Computed surface energy, work function and mean nearest-neighbour distance across films with (110) faces

The table below lists the calculated surface energy, work function and mean nearest-neighbour distance of 8 films with (110) faces. All values were obtained with r2SCAN in the unnamed plane-wave code.

| crystal | crystal structure | film | surface energy (J/m²) | work function (eV) | mean nearest-neighbour distance (Å) |
|---|---|---|---|---|---|
| MgSc(110) | CsCl type | 10.1 Å | 1.17 | 3.81 | 3.099 |
| ZrTi2N2O(110) | I4mm | 8.7 Å | 1.25 | 2.20 | 2.100 |
| TaAlCu2(110) | P4/mmm | 8.1 Å | 1.97 | 4.41 | 2.530 |
| PdPt2(110) | I4/mmm | 3.9 Å | 2.02 | 5.58 | 2.691 |
| TiTa3(110) | Fm-3m | 7.0 Å | 2.38 | 4.83 | 2.761 |
| TiNbRu2(110) | P4/mmm | 8.6 Å | 2.41 | 4.48 | 2.614 |
| NbC(110) | rock salt | 9.4 Å | 3.15 | 3.72 | 2.163 |
| HfC(110) | rock salt | 9.9 Å | 3.83 | 3.42 | 2.209 |

Of all entries, ZrTi2N2O(110) shows the smallest mean nearest-neighbour distance, 2.100 Å, and MgSc(110) the largest, 3.099 Å. There is a general tendency for the mean nearest-neighbour distance to be larger in crystals whose work function is larger. Not every pair follows the rule. For PdPt2(110) the work function is 5.58 eV and for MgSc(110) it is 3.81 eV, yet the mean nearest-neighbour distance of PdPt2(110) (2.691 Å) is smaller than that of MgSc(110) (3.099 Å).